The following maximum shift of a host atom and defect formation energy of 10 point defects in crystals that contain aluminium were calculated with the unnamed plane-wave code at the PBEsol level.

```
crystal     crystal structure                                                      defect  max. shift of a host atom (Å)  defect formation energy (eV)
Al4In3As7                 R3m                  As vacancy (site 4 of 7), cell of 41 atoms                           0.96                          3.36
ThAl2                  P6/mmm                           Th interstitial, cell of 37 atoms                           0.95                          5.52
Al2TeC                    R3m                            H interstitial, cell of 65 atoms                           0.80                         -0.26
LaYAl6                  P-6m2                           Al interstitial, cell of 49 atoms                           0.38                          2.25
ThAl2Au2               P4/nmm                  Au vacancy (4-fold site), cell of 29 atoms                           0.24                          2.03
Al4GaInN6                  Cm                  Al vacancy (site 3 of 4), cell of 23 atoms                           0.22                          9.29
ScAlN2                 P4/mmm                                Sc vacancy, cell of 63 atoms                           0.20                          9.09
TiAlO3                    R3c                                Ti vacancy, cell of 39 atoms                           0.19                          0.62
Al6CoNiCu2               P3m1  Al vacancy (next to 6 Al, 4 Cu and 1 Ni), cell of 29 atoms                           0.12                          2.42
TiAl2Ag                P4/mmm                                Al vacancy, cell of 31 atoms                           0.11                          1.70
```

Sorting by defect formation energy does not bring the maximum shifts of a host atom into any clear order. The defect formation energy ranges from -0.26 eV for the H interstitial in Al2TeC to 9.29 eV for the Al vacancy in Al4GaInN6. The defects are neutral, and their energies are for atoms exchanged with the pure elements.